**Calculated substitution energy, change in volume per atom and distance to the site's neighbours of antimony-doped crystals that contain oxygen**

Using MACE 0.3.16, the substitution energy, change in volume per atom and distance to the site's neighbours of 21 antimony-doped crystals that contain oxygen were calculated with MACE-MPA-0. The results are set out in the table below.

```
crystal     crystal structure                                                               defect  substitution energy (eV)  change in volume (%)  mean distance to neighbours (Å)
GeSn3O8                  Immm                                           Sb-doped, cell of 24 atoms                      0.98                   1.1                           2.0383
SnSiO4                   Cmmm                                           Sb-doped, cell of 24 atoms                      1.40                   0.8                           2.0337
ZrO2                   P2_1/c                                           Sb-doped, cell of 48 atoms                      6.51                  -0.2                           2.1646
Mg3Al2O6                  R3m                                           Sb-doped, cell of 44 atoms                      5.55                   2.2                           2.2580
Si2SnO6                    C2                                           Sb-doped, cell of 36 atoms                      1.27                  -0.1                           1.9253
ZnGeO3                    R-3                                           Sb-doped, cell of 40 atoms                      1.07                   2.2                           2.0147
SiGeO4                   Cmmm                                           Sb-doped, cell of 24 atoms                      4.75                   7.6                           2.0010
ZnAl2O4                spinel                                           Sb-doped, cell of 28 atoms                      4.22                   3.6                           2.1406
ScNbGe2O8                 I-4                                           Sb-doped, cell of 24 atoms                      1.03                   3.1                           1.9813
ZnSnO3                    R3c                                           Sb-doped, cell of 40 atoms                      2.04                   2.9                           2.2772
Hf3TiO8                 P-43m                                           Sb-doped, cell of 48 atoms                      5.23                   0.9                           1.9307
HfGeO4                   Cmmm  Sb-doped, −0.8% biaxial strain in the (010) plane, cell of 24 atoms                      1.18                   0.9                           2.0005
SiGeSn2O8                  P2                                           Sb-doped, cell of 48 atoms                      1.30                   2.3                           1.9939
InGaZnO4                  R3m                                           Sb-doped, cell of 28 atoms                      2.10                   4.0                           2.2195
Al4Bi2O9                 Pbam                                           Sb-doped, cell of 30 atoms                     -0.13                  -0.4                           2.1428
TiZn2O4                P4_322                                           Sb-doped, cell of 28 atoms                      5.14                   2.5                           2.0387
BaZrO3                 I4/mcm                                           Sb-doped, cell of 30 atoms                      6.10                  -1.0                           2.0616
MgCdSiSnO6                 R3                                           Sb-doped, cell of 40 atoms                      4.66                   4.0                           2.3371
TiTaO4                   Cmmm    Sb-doped, −1% biaxial strain in the (100) plane, cell of 24 atoms                      4.41                   1.7                           2.2178
Sr3Sn2O7                 Cmcm                                           Sb-doped, cell of 24 atoms                      0.66                   0.2                           2.0372
Si3SnO8                  C2/m                                           Sb-doped, cell of 36 atoms                      4.99                   4.6                           1.9922
```

In this table, substitution energy and change in volume per atom show no clear relation to each other. No crystal in the table exceeds Sb-doped SiGeO4 in change in volume per atom, which reaches 7.6 % there, and none falls below Sb-doped BaZrO3, at -1.0 %. Sb-doped SiGeO4 and Sb-doped MgCdSiSnO6 have nearly the same substitution energy (4.75 eV and 4.66 eV), but clearly different change in volume per atom (7.6 % and 4.0 %). Defect energies here refer to neutral defects, where atoms are exchanged with the pure elements.